Films with (100) faces: ionisation energy, electron affinity and band gap

Below are PBEsol results for 19 films with (100) faces. The calculations were run in GPAW and give the ionisation energy, electron affinity and band gap of each crystal. Before these calculations, all structures had been relaxed with PBE.

```json
[
  {"crystal": "AgInTe2(100)", "crystal structure": "P-42_1m", "film": "3.7 Å", "ionisation energy (eV)": 4.94, "electron affinity (eV)": 4.44, "band gap (eV)": 0.5},
  {"crystal": "Na4ZrCO6(100)", "crystal structure": "C2", "film": "14.0 Å", "ionisation energy (eV)": 4.41, "electron affinity (eV)": 1.45, "band gap (eV)": 3.0},
  {"crystal": "SnPbSe2(100)", "crystal structure": "P4/nmm", "film": "8.7 Å", "ionisation energy (eV)": 4.38, "electron affinity (eV)": 3.57, "band gap (eV)": 0.8},
  {"crystal": "AuPS4(100)", "crystal structure": "I-4", "film": "16.4 Å", "ionisation energy (eV)": 5.36, "electron affinity (eV)": 5.17, "band gap (eV)": 0.2},
  {"crystal": "Si5Ge(100)", "crystal structure": "Imm2", "film": "3.9 Å, H-capped", "ionisation energy (eV)": 5.00, "electron affinity (eV)": 2.89, "band gap (eV)": 2.1},
  {"crystal": "Pb3SeS2(100)", "crystal structure": "C2/m", "film": "19.3 Å", "ionisation energy (eV)": 4.37, "electron affinity (eV)": 3.97, "band gap (eV)": 0.4},
  {"crystal": "MgZnF4(100)", "crystal structure": "Cmmm", "film": "13.4 Å", "ionisation energy (eV)": 9.02, "electron affinity (eV)": 4.77, "band gap (eV)": 4.2},
  {"crystal": "MgTaNbO6(100)", "crystal structure": "P4_2nm", "film": "9.5 Å", "ionisation energy (eV)": 7.98, "electron affinity (eV)": 5.36, "band gap (eV)": 2.6},
  {"crystal": "YTaO4(100)", "crystal structure": "I-4m2", "film": "8.0 Å", "ionisation energy (eV)": 6.61, "electron affinity (eV)": 3.10, "band gap (eV)": 3.5},
  {"crystal": "YZnAsO(100)", "crystal structure": "P4/nmm", "film": "7.9 Å", "ionisation energy (eV)": 3.70, "electron affinity (eV)": 2.75, "band gap (eV)": 1.0},
  {"crystal": "GaIn2As3(100)", "crystal structure": "Imm2", "film": "8.5 Å", "ionisation energy (eV)": 4.88, "electron affinity (eV)": 3.95, "band gap (eV)": 0.9},
  {"crystal": "AlGaInN3(100)", "crystal structure": "–", "film": "10 Å, Ga at the surface", "ionisation energy (eV)": 5.61, "electron affinity (eV)": 4.58, "band gap (eV)": 1.0},
  {"crystal": "SiGeO4(100)", "crystal structure": "P-42_1m", "film": "4.4 Å", "ionisation energy (eV)": 7.87, "electron affinity (eV)": 4.18, "band gap (eV)": 3.7},
  {"crystal": "ZrHfO4(100)", "crystal structure": "I-4m2", "film": "8.1 Å", "ionisation energy (eV)": 6.78, "electron affinity (eV)": 2.92, "band gap (eV)": 3.9},
  {"crystal": "ZrGeO4(100)", "crystal structure": "I-4m2", "film": "3.9 Å", "ionisation energy (eV)": 7.75, "electron affinity (eV)": 4.61, "band gap (eV)": 3.1},
  {"crystal": "MnCdS2(100)", "crystal structure": "Pmn2_1", "film": "4.1 Å", "ionisation energy (eV)": 5.11, "electron affinity (eV)": 4.03, "band gap (eV)": 1.1},
  {"crystal": "Ga2O3(100)", "crystal structure": "C2/m", "film": "6.1 Å", "ionisation energy (eV)": 7.11, "electron affinity (eV)": 5.13, "band gap (eV)": 2.0},
  {"crystal": "ZrO2(100)", "crystal structure": "P4_2/nmc", "film": "7.2 Å", "ionisation energy (eV)": 6.08, "electron affinity (eV)": 2.60, "band gap (eV)": 3.5},
  {"crystal": "LiAg3Cl4(100)", "crystal structure": "C2/m", "film": "12.8 Å", "ionisation energy (eV)": 6.10, "electron affinity (eV)": 4.47, "band gap (eV)": 1.6}
]
```

- The band gap of MgZnF4(100) is the largest in this set, at 4.2 eV. At the other end, AuPS4(100) has a band gap of 0.2 eV.
- The ionisation energy generally increases with the band gap. This holds for most, though not necessarily all, of the crystals.
- Compare Na4ZrCO6(100) with AlGaInN3(100). The band gap is 3.0 eV for Na4ZrCO6(100) and 1.0 eV for AlGaInN3(100). The ionisation energy, however, is 4.41 eV for Na4ZrCO6(100) and 5.61 eV for AlGaInN3(100), so that of Na4ZrCO6(100) is lower.